Numerical experiment: density of states near the Fermi level, work function and mean nearest-neighbour distance of films with (100) faces that contain phosphorus

Recorded below are the density of states near the Fermi level, work function and mean nearest-neighbour distance of 10 films with (100) faces that contain phosphorus. Every value was calculated with PBEsol using the unnamed code.

| crystal | crystal structure | film | DOS within 0.2 eV of the Fermi level (states/eV per atom) | work function (eV) | mean nearest-neighbour distance (Å) |
|---|---|---|---|---|---|
| Cu2PS4(100) | I-42m | 13.3 Å | 0.85 | 5.823 | 2.1042 |
| Fe2As3P(100) | – | 10 Å, P at the surface | 0.51 | 4.884 | 2.2390 |
| ThAg2SnP2O2(100) | – | 8 Å, Sn at the surface | 0.61 | 4.853 | 2.3176 |
| GaNi7P2(100) | I4/mmm | 5.4 Å | 0.62 | 4.737 | 2.2357 |
| NbPSe(100) | Immm | 5.1 Å | 0.68 | 4.545 | 2.4321 |
| CaZnNiP2(100) | I-4m2 | 3.9 Å | 0.69 | 4.415 | 2.3511 |
| CaFe2P2(100) | I4/mmm | 5.7 Å | 0.86 | 4.070 | 2.3176 |
| ThNi2P2(100) | P4/nmm | 10.2 Å | 0.53 | 4.049 | 2.3667 |
| MgNi2P(100) | Pnma | 16.0 Å | 0.40 | 3.509 | 2.3076 |
| NaMnP(100) | P4/nmm | 9.3 Å | 0.53 | 3.237 | 2.4693 |

The work function and the mean nearest-neighbour distance broadly run against each other: crystals whose work function is larger mostly have a smaller mean nearest-neighbour distance. The tendency fails for NbPSe(100) relative to MgNi2P(100): the work function is larger for NbPSe(100) (4.545 eV, as against 3.509 eV), whereas the mean nearest-neighbour distance is larger (2.4321 Å, as against 2.3076 Å). Of the crystals in the table, NaMnP(100) has the largest mean nearest-neighbour distance, at 2.4693 Å, and Cu2PS4(100) the smallest, at 2.1042 Å.